For 10 crystals of space group R3c that contain oxygen, the mean nearest-neighbour distance and lattice parameter c were calculated with PET-OMat-S, using UPET 0.3.1. The results are gathered in the table below.

```
crystal  mean nearest-neighbour distance (Å)  c (Å)
AlGaO3                                 1.900  13.33
TiNiO3                                 1.902  13.97
TiZnO3                                 1.905  13.95
TiAlO3                                 1.916  13.32
CdTiO3                                 1.951  13.94
TiGaO3                                 1.971  13.79
TiInO3                                 2.007  13.78
TlNiO3                                 2.036  13.53
NaTaO3                                 2.064  13.75
MnTlO3                                 2.078  14.09
```

The lattice parameter c of MnTlO3, 14.09 Å, is the largest in the table, while that of TiAlO3, 13.32 Å, is the smallest. In this table the lattice parameter c and the mean nearest-neighbour distance show no clear relation to each other. In TiAlO3 13.32 Å, TiGaO3 13.79 Å, TiInO3 13.78 Å, where only one element changes down a group, we might expect a steady trend in the lattice parameter c, but there is none.